Films with (11-20) faces compared by electron affinity and band gap

For 10 films with (11-20) faces, the electron affinity and band gap were calculated with PBE, using VASP 6.6.1, and the results are collected in the following table. These calculations start from structures that had already been relaxed with PBEsol.

| crystal | crystal structure | film | electron affinity (eV) | band gap (eV) |
|---|---|---|---|---|
| LaOF(11-20) | R-3m | 4.0 Å | 1.3 | 3.7 |
| LaYO3(11-20) | P3m1 | 3.8 Å | 1.5 | 2.9 |
| Sr2PH(11-20) | P3m1 | 6.6 Å | 2.1 | 1.1 |
| SnC(11-20) | wurtzite | 7.1 Å, H-capped | 2.2 | 2.6 |
| Si3Sn(11-20) | R3m | 4.0 Å, H-capped | 3.0 | 2.0 |
| Ge3C(11-20) | R3m | 3.6 Å | 4.1 | 0.5 |
| B2PN(11-20) | R3m | 8.7 Å | 4.6 | 0.2 |
| HgSe(11-20) | wurtzite | 8.7 Å | 4.6 | 0.8 |
| InN(11-20) | wurtzite | 5.3 Å | 4.8 | 0.4 |
| WO3(11-20) | P6/mmm | 8.6 Å | 6.1 | 0.7 |

In general, the band gap decreases as the electron affinity increases, although the correspondence is not strict. WO3(11-20) departs from this trend. Its electron affinity is larger than that of B2PN(11-20) (6.1 eV against 4.6 eV), yet its band gap is larger (0.7 eV against 0.2 eV). Within this set, the largest band gap belongs to LaOF(11-20) (3.7 eV), while the smallest band gap is found for B2PN(11-20) (0.2 eV).